### Maximum gap near the Fermi level and defect formation energy for point defects in crystals that contain selenium

The table lists 12 point defects in crystals that contain selenium. For each, it gives the maximum gap near the Fermi level and defect formation energy. The values were calculated with PBE+D3(BJ) in VASP.

```
crystal     crystal structure                                                                      defect  max. gap near the Fermi level (eV)  defect formation energy (eV)
ZrHfSe3S                 P3m1                                                Zr vacancy, cell of 23 atoms                               0.469                         6.500
ZrHf2Se3S3               P3m1                                  Hf vacancy (site 2 of 2), cell of 35 atoms                               0.348                         6.469
W2SeS3                   P3m1                            Se-on-W antisite (next to 6 S), cell of 24 atoms                               0.427                         5.902
Ga4Se3S                  P3m1                                                 S vacancy, cell of 31 atoms                               0.387                         3.343
W2MoSe2S4                  Cm                         Se vacancy (next to 1 Mo and 2 W), cell of 26 atoms                               0.513                         2.825
Al2TeSe                   R3m                                           Al interstitial, cell of 29 atoms                               0.898                         1.842
W4SeS7                   P3m1                                            S interstitial, cell of 49 atoms                               0.541                         1.812
In2TeSe                    Cm                                  Te vacancy (site 1 of 4), cell of 31 atoms                               0.619                         1.510
InSe                 P6_3/mmc  O interstitial, −4.5% biaxial strain in the (0001) plane, cell of 33 atoms                               0.884                        -0.219
Mo2TeSeS2                P3m1  S-on-Se antisite, −3% biaxial strain in the (0001) plane, cell of 24 atoms                               0.545                        -0.543
WSeS                     C2/m                            S-on-Se antisite (site 1 of 2), cell of 24 atoms                               0.899                        -0.564
Al2SeS                  P-6m2  S interstitial, +1.5% biaxial strain in the (0001) plane, cell of 33 atoms                               1.174                        -1.048
```

The defect formation energy was highest for the Zr vacancy in ZrHfSe3S (6.500 eV) and lowest for the S interstitial in Al2SeS (-1.048 eV). A larger maximum gap near the Fermi level generally went with a lower defect formation energy. This was a tendency, not a strict rule. The Al interstitial in Al2TeSe went against this. Its maximum gap near the Fermi level was larger than that of the S-on-Se antisite in Mo2TeSeS2 (0.898 eV against 0.545 eV). Yet its defect formation energy was higher: 1.842 eV against -0.543 eV. The same happened with the Zr vacancy in ZrHfSe3S and the S vacancy in Ga4Se3S. The Zr vacancy in ZrHfSe3S had a larger maximum gap near the Fermi level (0.469 eV for the Zr vacancy in ZrHfSe3S, 0.387 eV for the S vacancy in Ga4Se3S). But its defect formation energy was higher, at 6.500 eV compared with 3.343 eV.

The defect energies were for neutral defects, with atoms exchanged with the pure elements.